Degree of spin polarisation near the Fermi level, density of states near the Fermi level and maximum atomic spin moment across crystals of space group R-3m

This brief covers 7 crystals of space group R-3m. The degree of spin polarisation near the Fermi level, density of states near the Fermi level and maximum atomic spin moment in the table come from my PBEsol calculations in FLEUR. The column for mean atomic mass is derived from each formula, not computed.

| crystal | degree of spin polarisation (%) | DOS within 0.2 eV of the Fermi level (states/eV per atom) | max. spin moment of an atom (μB) | mean atomic mass (u) |
|---|---|---|---|---|
| Mn2GaInNi4 | 28.4 | 0.7 | 3.310 | 66 |
| MnFe6Co | 32.5 | 1.0 | 2.370 | 56 |
| Fe3Sn2 | 11.0 | 0.6 | 2.075 | 81 |
| CoNi2Pt | 70.9 | 1.2 | 1.821 | 93 |
| CoNi | 70.6 | 1.1 | 1.658 | 59 |
| Co3Cu4 | 62.4 | 0.9 | 1.639 | 62 |
| VSnO2 | 90.2 | 1.0 | 1.568 | 50 |

I find the highest density of states near the Fermi level for CoNi2Pt (1.2 states/eV per atom) and the lowest for Fe3Sn2 (0.6 states/eV per atom). Crystals with a higher density of states near the Fermi level mostly have a higher degree of spin polarisation near the Fermi level as well, though not in every case. I note an exception in CoNi and VSnO2. The density of states near the Fermi level is 1.1 states/eV per atom for CoNi and 1.0 states/eV per atom for VSnO2, and the degree of spin polarisation near the Fermi level is 70.6 % and 90.2 %, so the degree of spin polarisation near the Fermi level of CoNi is lower. Mean density of states near the Fermi level: 1.1 states/eV per atom for the 4 crystals that contain cobalt, 0.8 states/eV per atom for all others.